Below, the table shows the mean nearest-neighbour distance and minimum direct gap of 8 crystals of space group C2/c, as we calculate them with PBE in Quantum ESPRESSO.

```
crystal    mean nearest-neighbour distance (Å)  minimum direct gap (eV)
CaMgSi2O6                                1.745                     5.00
NaGaSi2O6                                1.740                     4.25
NaMgBO3                                  1.693                     3.63
Zn3P2O8                                  1.637                     3.46
Zn3As2O8                                 1.774                     2.36
Na2PbO2                                  2.224                     2.00
KSbS2                                    2.658                     1.71
Zn3Sb2O8                                 1.908                     1.45
```

The mean nearest-neighbour distance and the minimum direct gap mostly move in opposite directions: a larger mean nearest-neighbour distance usually comes with a smaller minimum direct gap. The trend breaks for CaMgSi2O6 and Zn3P2O8. Although the mean nearest-neighbour distance of CaMgSi2O6 is larger (1.745 Å, compared with 1.637 Å for Zn3P2O8), the minimum direct gap of CaMgSi2O6 is larger (5.00 eV, compared with 3.46 eV). With a mean nearest-neighbour distance of 1.740 Å for NaGaSi2O6 and 1.774 Å for Zn3As2O8, the two crystals are almost equal in this respect, yet the minimum direct gap is 4.25 eV for NaGaSi2O6 and 2.36 eV for Zn3As2O8. Here only one element changes, each time to the one below it in the same group, and the minimum direct gap drops every time (Zn3P2O8 3.46 eV, Zn3As2O8 2.36 eV, Zn3Sb2O8 1.45 eV). CaMgSi2O6 has the largest minimum direct gap in the table (5.00 eV), and Zn3Sb2O8 has the smallest minimum direct gap (1.45 eV).